Computed volume per atom and formation energy for crystals of space group Pmmm that contain silicon

For this table we took 12 crystals of space group Pmmm that contain silicon and ran PBEsol calculations in VASP to get their volume per atom and formation energy. The mean atomic mass in the table was not a calculated result. It followed directly from the formula.

\begin{tabular}{lrrr}
\hline
crystal & volume per atom (Å³) & mean atomic mass (u) & formation energy (eV/atom) \\
\hline
Ni3Pd3Si2 & 12.19 & 69 & -0.452 \\
Fe3NiSi8 & 12.73 & 38 & -0.436 \\
ZrNbNi2Si4 & 13.90 & 52 & -0.327 \\
CoRu3Si8 & 14.01 & 49 & -0.422 \\
Ti3NbSi4 & 14.48 & 44 & -0.569 \\
HfTi2TaSi4 & 15.19 & 71 & -0.507 \\
ZrTi2VSi2Ge2 & 15.24 & 55 & -0.483 \\
TiTaSiGe & 15.48 & 82 & -0.387 \\
ZrNb3Si4 & 15.91 & 60 & -0.454 \\
HgPt10Si2Pb & 16.00 & 172 & -0.346 \\
Hf7VSi8 & 16.48 & 95 & -0.491 \\
Si2GeSnSe8 & 23.15 & 73 & -0.063 \\
\hline
\end{tabular}

Looking down the volume per atom column, Si2GeSnSe8 came out on top with 23.15 Å³, while Ni3Pd3Si2 was at the other end with 12.19 Å³. We saw mean atomic mass follow volume per atom in the main, so that a larger volume per atom usually went with a higher mean atomic mass. An exception we marked was Ti3NbSi4. Its volume per atom of 14.48 Å³ was larger than the 12.19 Å³ of Ni3Pd3Si2, but its mean atomic mass of 44 u came out lower than the 69 u of Ni3Pd3Si2. The 3 crystals that contain germanium had a mean volume per atom of 17.96 Å³, compared with 14.54 Å³ for the others.